**Computed ionisation energy and electron affinity for films with (100) faces that contain sulfur**

The table we put together listed the ionisation energy and electron affinity of 7 films with (100) faces that contain sulfur, all calculated with PBE in Quantum ESPRESSO. All the crystal structures had been relaxed beforehand with PBEsol, and those were the structures the calculations used.

```
crystal        crystal structure                    film  ionisation energy (eV)  electron affinity (eV)
RbLiS(100)                P4/nmm                  13.1 Å                   3.820                   1.528
CdSO4(100)                Pmn2_1                  13.0 Å                   7.610                   4.558
VBS4(100)                    I-4                  10.1 Å                   5.234                   5.127
Pb2SeS(100)               Pmn2_1                   8.6 Å                   4.477                   3.427
Zr2SO3(100)                    –  10 Å, S at the surface                   6.577                   5.175
Bi2SO2(100)               I4/mmm                   3.8 Å                   4.953                   3.254
Pb3TeSeS(100)               I4mm                   8.7 Å                   4.590                   3.853
```

Of all the crystals, Zr2SO3(100) had the largest electron affinity, 5.175 eV, and RbLiS(100) had the smallest electron affinity, 1.528 eV. As a tendency rather than a strict rule, the crystals with the larger electron affinities also had the higher ionisation energies. VBS4(100) and CdSO4(100) were among the cases that broke the trend. With 5.127 eV, VBS4(100) had an electron affinity that was larger than the 4.558 eV of CdSO4(100), and still its ionisation energy of 5.234 eV was lower than the 7.610 eV of CdSO4(100).